# Crystals of space group R3m that contain bromine compared by lattice parameter a and minimum optical phonon frequency

Below are lattice parameter a and minimum optical phonon frequency for 7 crystals of space group R3m that contain bromine. All values come from PBE+D3(BJ) calculations run in GPAW.

```
crystal,a (Å),min. optical phonon at Γ (cm⁻¹)
MoAsBr,3.26,144.5
Zn2PBr,3.98,47.5
Mg2PBr,4.24,55.4
Mg2AsBr,4.36,46.9
ZnCdAsBr,4.41,16.1
Cd2AsBr,4.46,28.1
Mg2BiBr,4.80,33.5
```

A larger lattice parameter a tends to come with a lower minimum optical phonon frequency. Compare Mg2BiBr and ZnCdAsBr. With 4.80 Å, the lattice parameter a of Mg2BiBr is larger than the 4.41 Å of ZnCdAsBr, yet its minimum optical phonon frequency, 33.5 cm⁻¹, is higher than 16.1 cm⁻¹.

The 3 crystals that contain magnesium have a mean lattice parameter a of 4.47 Å, the others one of 4.03 Å. The lattice parameter a ranges from 3.26 Å for MoAsBr to 4.80 Å for Mg2BiBr.